For 7 crystals that contain titanium, the maximum atomic spin moment, density and formation energy were calculated with PBE, using the unnamed code. The results are collected in the table that follows.

| crystal | max. spin moment of an atom (μB) | density (g/cm³) | formation energy (eV/atom) |
|---|---|---|---|
| TiNbO4 (P-42_1m) | 0.2 | 4.973 | −2.772 |
| Zr2TiSe6 (Immm) | 0.5 | 5.672 | −0.915 |
| TiVO4 (Pc) | 0.7 | 4.322 | −2.661 |
| TiVO4 (Cm) | 0.9 | 3.805 | −2.694 |
| TiCo2Sn (Heusler) | 1.1 | 8.362 | −0.366 |
| TiSi2GeSn2C2 (P3m1) | 1.2 | 4.808 | 0.561 |
| Ti2MnB6 (R-3m) | 2.2 | 4.771 | −0.739 |

Crystals with a larger maximum atomic spin moment tend, on the whole, to have a higher formation energy as well. One departure from the rule concerns TiVO4 (Cm) and Zr2TiSe6. Although TiVO4 (Cm) has the larger maximum atomic spin moment (0.9 μB, compared with 0.5 μB), its formation energy of −2.694 eV/atom is lower than the −0.915 eV/atom of Zr2TiSe6. Separating out the 3 crystals that contain oxygen gives an average maximum atomic spin moment of 0.6 μB for this group and 1.2 μB for all others.